For 9 crystals that contain scandium, I calculated the longitudinal speed of sound, minimum optical phonon frequency, Poisson's ratio and Debye temperature with MACE-MPA-0 as implemented in MACE 0.3.16. The results are collected in the following table.

| crystal | structure | longitudinal speed of sound (km/s) | min. optical phonon at Γ (cm⁻¹) | Poisson's ratio | elastic Debye temperature (K) |
|---|---|---|---|---|---|
| YSc2AlN4 | R-3m | 8.61 | 125.2 | 0.24 | 737.8 |
| ScNbO4 | P2_1/c | 8.04 | -148.2 | 0.30 | 640.0 |
| Sc3AlIn2N6 | C2/m | 7.67 | -192.9 | 0.24 | 654.8 |
| ScTiInSiO7 | P1 | 7.04 | 105.8 | 0.32 | 509.1 |
| Y2ScAlO6 | R-3 | 7.04 | 114.7 | 0.28 | 571.0 |
| ScNiP | half-Heusler | 6.79 | 257.2 | 0.29 | 497.4 |
| Sc2FeBiO6 | R3 | 6.29 | 113.5 | 0.34 | 447.2 |
| Sc2AlInS6 | R3 | 6.00 | 86.5 | 0.32 | 374.4 |
| ScRe6Ge6 | P6/mmm | 4.69 | -51.8 | 0.38 | 272.9 |

In this set, the minimum optical phonon frequency is highest for ScNiP and lowest for Sc3AlIn2N6. The Poisson's ratios show no clear dependence on the minimum optical phonon frequencies in this table. A similar minimum optical phonon frequency does not imply a similar Poisson's ratio, as Y2ScAlO6 and Sc2FeBiO6 show: their minimum optical phonon frequencies are 114.7 cm⁻¹ and 113.5 cm⁻¹, their Poisson's ratios 0.28 and 0.34.

Where the table shows a negative phonon frequency, the mode is imaginary. The structure in question is therefore not stable in the form I computed.